**Calculated volume per atom and density for crystals of space group P-62m**

What follows is a table of 12 crystals of space group P-62m. The volume per atom and density in it were calculated at the PBE level with VASP.

```
crystal      volume per atom (Å³)  density (g/cm³)
SrRe3                       18.75             14.3
Ta3N                        17.78             13.0
Zr6InPb2                    23.81              8.3
Nb8N                        16.80              8.3
MoH5                         5.29              5.3
SnF3                        15.28              4.8
Mg3Zr2CuSi3                 17.84              4.2
Be7Te                       12.50              3.2
Si5N                        13.65              3.1
CsB3N3                      16.96              2.9
Mg3Te2O                     41.15              2.3
KC                          35.89              1.2
```

If you compare the volume per atom column with the density column, there is no clear pattern between them in this set. Mean atomic mass in u, divided by volume per atom in Å³, times 1.6605: that is the density in g/cm³. With a volume per atom of 16.80 Å³ for Nb8N and 16.96 Å³ for CsB3N3, the two are close in that respect, yet the density is quite different (8.3 g/cm³ versus 2.9 g/cm³).